Below you will find 15 crystals that contain carbon. Their effective electron mass and effective hole mass were calculated with r2SCAN, and GPAW 26.7.0 was the program used. These calculations start from structures that had already been relaxed with PBEsol. The column with the mean atomic mass is worked out from the formula and is not an output of the calculations.

| crystal | structure | electron mass (mₑ) | hole mass (mₑ) | mean atomic mass (u) |
|---|---|---|---|---|
| TaGaC2 | P6_3mc | 0.56 | 2.56 | 68.67 |
| ZnGeSeC | I2_12_12_1 | 0.33 | 0.20 | 57.25 |
| NbGaC2 | P6_3mc | 0.40 | 0.66 | 46.66 |
| Na2Zn2SeC | P4mm | 0.15 | 0.80 | 44.62 |
| CdCS3 | R-3c | 0.53 | 0.89 | 44.12 |
| SiSnC2 | P6_3mc | 0.35 | 0.50 | 42.70 |
| SiSnC2 | R3m | 0.31 | 0.40 | 42.70 |
| CuSeCN | R3m | 0.58 | 0.51 | 42.13 |
| CdCO3 | R-3c | 0.58 | 1.63 | 34.48 |
| CaCdC2O6 | R-3 | 0.82 | 2.01 | 27.25 |
| TiSiC2 | P6_3mc | 0.39 | 0.66 | 24.99 |
| TiSiC2 | P-4m2 | 0.47 | 0.74 | 24.99 |
| CaZnC2O6 | R-3 | 1.05 | 2.26 | 22.55 |
| GeC3O8 | C2 | 0.88 | 2.10 | 19.72 |
| Si3CO8 | C2 | 0.52 | 2.22 | 18.69 |

Next, compare effective electron mass and effective hole mass. In this table, a larger effective electron mass usually goes along with a larger effective hole mass. Exceptions do occur, such as CuSeCN compared with Na2Zn2SeC. With 0.58 mₑ against 0.15 mₑ, CuSeCN has the larger effective electron mass, but its effective hole mass (0.51 mₑ) is smaller than that of Na2Zn2SeC (0.80 mₑ).

Looking down the column, CaZnC2O6 has the largest effective electron mass in the table (1.05 mₑ), while Na2Zn2SeC has the smallest (0.15 mₑ). Look at CdCS3 next to Si3CO8. Both have about the same effective electron mass (0.53 mₑ against 0.52 mₑ), but the effective hole mass is 0.89 mₑ for CdCS3 and 2.22 mₑ for Si3CO8. The 5 crystals that contain oxygen have a mean effective electron mass of 0.77 mₑ. For the others, the mean is 0.41 mₑ.